### Crystals of four elements: Fermi velocity and density of states near the Fermi level

The table below lists the Fermi velocity and density of states near the Fermi level of 6 crystals of four elements, as calculated with RPBE in Quantum ESPRESSO. The crystal structures used in these calculations had previously been relaxed with PBEsol. The mean atomic mass is obtained from the formula, not from the computational results.

```
crystal   structure  mean Fermi velocity (×10⁵ m/s)  mean atomic mass (u)  DOS within 0.2 eV of the Fermi level (states/eV per atom)
TaVCO         P-6m2                           3.091                    65                                                        0.7
ScZrTaV        Pmm2                           3.146                    92                                                        1.0
LuZrTaV        Pmm2                           3.127                   125                                                        1.0
TaVPC         P-6m2                           3.592                    69                                                        0.6
MnAlCoNi       P4mm                           3.882                    50                                                        0.5
TaVCN         P-6m2                           4.547                    64                                                        0.5
```

Those 3 crystals in the table that contain carbon average 0.6 states/eV per atom in density of states near the Fermi level, while the others average 0.8 states/eV per atom. As a rule, those crystals whose density of states near the Fermi level is higher also have a mean atomic mass that is higher. Not every crystal fits. TaVCO has a higher density of states near the Fermi level than TaVPC (0.7 states/eV per atom against 0.6 states/eV per atom), but a lower mean atomic mass (65 u against 69 u).